## Calculated densities of crystals of space group R3m

Listed are 11 crystals of space group R3m together with their densities. The values were calculated in SIESTA with vdW-DF-C09. Unlike the other columns, the mean atomic mass is obtained from the formula alone and not from the calculations.

| crystal | mean atomic mass (u) | density (g/cm³) |
|---|---|---|
| MoSe2 | 85 | 6.9 |
| Al8SbAs2P5 | 40 | 3.0 |
| MgSnS3 | 48 | 3.8 |
| MoSeS | 69 | 6.2 |
| Ga7As3P4 | 60 | 4.6 |
| In8SbAs2P5 | 84 | 5.0 |
| SnPbSb2 | 142 | 5.9 |
| Ga8SbAs2P5 | 62 | 4.6 |
| NbSeS | 68 | 5.7 |
| GaBSb2 | 81 | 5.7 |
| In2AsN | 80 | 6.0 |

A tendency can be seen for the mean atomic mass to be higher in those crystals whose density is higher. MoSeS and In8SbAs2P5 illustrate that the relation is not strict: MoSeS has the higher density of the two (6.2 g/cm³ against 5.0 g/cm³), yet the lower mean atomic mass (69 u against 84 u). A larger volume per atom, 27.7 Å³ against 18.6 Å³, makes In8SbAs2P5 less dense than MoSeS, although the atoms of In8SbAs2P5 are heavier on average. Averaged over the 4 crystals that contain phosphorus, the density is 4.3 g/cm³. For the others it is 5.7 g/cm³.